# Table of density of states near the Fermi level, work function and surface energy for films that contain arsenic

For 6 films that contain arsenic, we calculated the density of states near the Fermi level, work function and surface energy with PBE in GPAW 26.7.0, and the results are collected below.

```
crystal         crystal structure    film  DOS within 0.2 eV of the Fermi level (states/eV per atom)  work function (eV)  surface energy (J/m²)
GaNi2As(100)               Pmn2_1   3.5 Å                                                       0.87               4.516                    1.0
ZrCuSiAs(100)              P4/nmm   5.5 Å                                                       0.65               4.563                    1.7
HfGaNi2As(100)               I4mm   3.8 Å                                                       0.57               3.884                    1.3
PtAs2(10-11)                P-3m1  13.1 Å                                                       0.50               4.820                    0.5
NiAs2(111)               fluorite  10.2 Å                                                       0.46               4.756                    0.6
CoAgAs4(010)               P2_1/c  12.0 Å                                                       0.37               4.673                    0.5
```

Of all the entries, GaNi2As(100) comes out with the highest density of states near the Fermi level (0.87 states/eV per atom) and CoAgAs4(010) with the lowest density of states near the Fermi level (0.37 states/eV per atom). On the whole, crystals with a higher density of states near the Fermi level also have a higher surface energy, though the trend is not strict. This does not hold for GaNi2As(100) and ZrCuSiAs(100). The density of states near the Fermi level of GaNi2As(100) is higher (0.87 states/eV per atom against 0.65 states/eV per atom), but its surface energy of 1.0 J/m² is lower than the 1.7 J/m² of ZrCuSiAs(100).